The following table reports calculated maximum atomic spin moment and mean nearest-neighbour distance for 7 crystals that contain strontium, obtained with r2SCAN in VASP.

| crystal | structure | max. spin moment of an atom (μB) | mean nearest-neighbour distance (Å) |
|---|---|---|---|
| SrMnSbF | P4/nmm | 4.096 | 2.63 |
| SrLaTiFeO6 | F-43m | 4.096 | 2.11 |
| Sr2FeBiO6 | P4/mmm | 3.903 | 2.15 |
| Sr2CoWO6 | I4/m | 2.677 | 2.07 |
| SrCaCo8Sn4 | I422 | 1.766 | 2.58 |
| BaSrNiWO6 | F-43m | 1.696 | 2.12 |
| Sr2NbRuO6 | I4/m | 0.800 | 2.12 |

We find no evident connection between the maximum atomic spin moment and the mean nearest-neighbour distance for this set of crystals. The largest mean nearest-neighbour distance in the table belongs to SrMnSbF (2.63 Å) and the smallest mean nearest-neighbour distance to Sr2CoWO6 (2.07 Å).